In this exercise we look at 18 point defects in crystals that contain copper. Their density of states near the Fermi level and defect formation energy were calculated with r2SCAN, using VASP 6.6.1, and are listed in the table.

| crystal | crystal structure | defect | DOS within 0.4 eV of the Fermi level (states/eV per atom) | defect formation energy (eV) |
|---|---|---|---|---|
| ZnCuS2 | P-4m2 | Zn vacancy, cell of 31 atoms | 0.64 | 3.647 |
| CaCuP | P6_3/mmc | Cu-on-P antisite, cell of 24 atoms | 0.22 | 3.530 |
| CaCuSb | P6_3/mmc | Ca vacancy, cell of 23 atoms | 0.33 | 3.423 |
| La2CuIr4Si3 | P-4m2 | Si vacancy (4-fold site), cell of 29 atoms | 0.39 | 2.275 |
| NbCuPd6 | P4/mmm | Pd vacancy (next to 4 Nb and 8 Pd), cell of 31 atoms | 0.68 | 1.637 |
| Al4CuIr | R-3m | Cu vacancy, cell of 23 atoms | 0.35 | 1.458 |
| Cu5AuSn2 | Amm2 | Sn-on-Cu antisite (site 3 of 3), cell of 32 atoms | 0.25 | 1.449 |
| NiCuSe2 | P3m1 | Se-on-Cu antisite (site 1 of 3), cell of 36 atoms | 0.52 | 1.341 |
| Ni4CuAuSn2 | R-3m | Ni-on-Sn antisite, cell of 32 atoms | 0.65 | 1.240 |
| Ni2Cu7 | P-31m | Cu vacancy (next to 10 Cu and 2 Ni), cell of 26 atoms | 0.57 | 1.229 |
| AlGaCu | half-Heusler | Cu-on-Ga antisite, cell of 24 atoms | 0.28 | 0.584 |
| Cu2H | R-3m | Cu vacancy, cell of 35 atoms | 0.15 | 0.533 |
| NiCu9Pt2 | Cmmm | Ni-on-Cu antisite (site 2 of 4), cell of 24 atoms | 0.63 | 0.330 |
| Al4CuRu | P4/mmm | Cu-on-Ru antisite, cell of 24 atoms | 0.41 | 0.310 |
| Ti2Al2Cu2PtIr | P-4m2 | Cu vacancy (site 1 of 2), cell of 31 atoms | 0.55 | 0.182 |
| Al7Cu | C2/m | Cu-on-Al antisite (site 2 of 4), cell of 32 atoms | 0.36 | 0.064 |
| CuPt | R-3m | Pt-on-Cu antisite, cell of 32 atoms | 0.53 | -0.009 |
| Cu8Ag3AuSn4 | Cm | Au-on-Ag antisite (next to 2 Ag, 1 Au, 5 Cu and 4 Sn), cell of 32 atoms | 0.27 | -0.219 |

The Zn vacancy in ZnCuS2 has the highest defect formation energy in the table, 3.647 eV, and the Au-on-Ag antisite in Cu8Ag3AuSn4 the lowest, -0.219 eV. Comparing the defect formation energy with the density of states near the Fermi level does not reveal any clear pattern here. Splitting the table, the 3 crystals that contain platinum give a mean defect formation energy of 0.168 eV and the remaining ones 1.500 eV.